Density and mean nearest-neighbour distance computed for crystals of space group C2/m that contain silicon

18 crystals of space group C2/m that contain silicon were calculated with PBEsol in GPAW 26.7.0. The table gives their density and mean nearest-neighbour distance. The mean atomic mass is derived from the composition alone, not from the calculations.

| crystal | density (g/cm³) | mean atomic mass (u) | mean nearest-neighbour distance (Å) |
|---|---|---|---|
| Y2Re4Si2BC | 10.67 | 100.16 | 2.215 |
| ZrTiCo4Si4 | 6.28 | 48.72 | 2.328 |
| Ti3SiO8 | 4.25 | 24.97 | 1.855 |
| BaSi2 | 4.33 | 64.50 | 2.745 |
| TiTaSi4 | 6.58 | 56.86 | 2.495 |
| Si6GeSnO16 | 4.94 | 25.66 | 1.798 |
| HfTi2SiO8 | 5.83 | 35.86 | 1.870 |
| TiNbSi4 | 4.88 | 42.19 | 2.493 |
| ZrSi3O8 | 4.66 | 25.29 | 1.815 |
| TiMnSi2Pb2 | 8.29 | 95.56 | 2.673 |
| Pt6Si3Ge | 14.50 | 132.74 | 2.487 |
| Si | 2.23 | 28.09 | 2.339 |
| SiGe4 | 4.74 | 63.72 | 2.417 |
| ZrSi2GeO8 | 5.09 | 29.00 | 1.834 |
| Cs2SiS4 | 3.25 | 60.31 | 2.491 |
| Pt2W3Si4 | 13.61 | 117.11 | 2.586 |
| Pd5Si3Ge2 | 8.17 | 76.16 | 2.435 |
| Co3NiSi8 | 5.03 | 38.35 | 2.300 |

The mean nearest-neighbour distance ranges from 1.798 Å for Si6GeSnO16 to 2.745 Å for BaSi2. The mean nearest-neighbour distance and the mean atomic mass tend to increase together across the table. Compare TiNbSi4 with Y2Re4Si2BC: mean nearest-neighbour distance 2.493 Å and 2.215 Å, mean atomic mass 42.19 u and 100.16 u. Here the larger mean nearest-neighbour distance comes with the lower mean atomic mass. The calculations leave open whether all of these crystals can be made. A few exist only on paper.